**Calculated minimum direct gap and surface energy for films that contain aluminium**

I ran 7 films that contain aluminium through VASP 6.6.1 at the PBE level. The table gives their minimum direct gap and surface energy.

```
crystal              crystal structure   film  minimum direct gap (eV)  surface energy (J/m²)
LiAlS2(11-20)                      R3m  3.8 Å                    3.620                   0.12
Al2Ga3Sb3As2(11-20)                R3m  4.3 Å                    1.466                   0.40
Al5GaAs6(10-10)                   P31m  6.1 Å                    1.298                   0.68
AlCuO2(11-20)                 P6_3/mmc  5.8 Å                    1.528                   1.15
AlGaO3(11-20)                      R3c  4.9 Å                    1.909                   1.48
ScAl2GaN4(010)                      Cm  6.5 Å                    2.358                   1.55
LiAlO2(11-20)                     R-3m  7.1 Å                    3.252                   2.01
```

In this set, minimum direct gap and surface energy look unrelated. The mean surface energy is 1.55 J/m² for the 3 crystals that contain oxygen. For all others it is 0.69 J/m². The highest surface energy in the table belongs to LiAlO2(11-20) (2.01 J/m²). The lowest belongs to LiAlS2(11-20) (0.12 J/m²).